**Density of states near the Fermi level and formation energy for a set of crystals of space group P6_3/mmc**

For 12 crystals of space group P6_3/mmc, we calculated the density of states near the Fermi level and formation energy with PBE, using VASP. The results are collected in the table below.

| crystal | DOS within 0.2 eV of the Fermi level (states/eV per atom) | formation energy (eV/atom) |
|---|---|---|
| Rh3Ru | 1.477 | 0.04 |
| LiYTa | 1.264 | 0.44 |
| Co3Ir | 1.245 | 0.01 |
| TiHI | 1.002 | −0.07 |
| TiCuBi | 0.847 | 0.09 |
| Nb2RuC | 0.648 | −0.38 |
| NaAuAs | 0.611 | −0.30 |
| PdPtSi | 0.550 | −0.40 |
| LiCdSn | 0.395 | −0.17 |
| AuPbO2 | 0.367 | −0.62 |
| LaInGe | 0.357 | −0.55 |
| Ti2InC | 0.317 | −0.72 |

As a rule, the formation energy tends to be higher where the density of states near the Fermi level is higher. An example that does not fit is Co3Ir, whose density of states near the Fermi level (1.245 states/eV per atom) is higher than that of TiCuBi (0.847 states/eV per atom), although its formation energy (0.01 eV/atom) is lower than that of TiCuBi (0.09 eV/atom). The formation energy ranges from −0.72 eV/atom for Ti2InC to 0.44 eV/atom for LiYTa.